# Comparison of crystals of space group P-3m1 by calculated density and elastic constant C12

For 12 crystals of space group P-3m1, the density and elastic constant C12 were calculated with PET-MAD-S 1.6 using UPET, and the results are given in the table.

```
crystal     density (g/cm³)  C12 (GPa)
Hf3CN2               13.320      108.9
Cu9Au2Pt             12.474       98.0
NbMo2                 9.576      108.8
Ti3Al2W3C4            8.911       93.5
AlAuSn2               8.306       54.5
CdPb2S3               7.068       47.4
AlGa2N3               6.428      141.8
CaPb2P2               6.162       25.9
Ba2ZrHfS6             4.778       28.9
Rb2LiRhF6             4.294       20.1
KInBr2                3.587       13.3
Ba2MgCl6              3.258       37.4
```

The elastic constant C12 is highest for AlGa2N3 (141.8 GPa) and lowest for KInBr2 (13.3 GPa). Crystals with a higher density tend to have a higher elastic constant C12 as well. One deviation is seen for Cu9Au2Pt compared with AlGa2N3: the density is higher for Cu9Au2Pt (12.474 g/cm³) than for AlGa2N3 (6.428 g/cm³), whereas the elastic constant C12 of Cu9Au2Pt (98.0 GPa) is lower than that of AlGa2N3 (141.8 GPa). A mean elastic constant C12 of 96.6 GPa is obtained for the 3 crystals that contain aluminium, and one of 54.3 GPa for the rest.

The synthesizability of these crystals is not addressed by calculations of this kind, and some are known only on paper.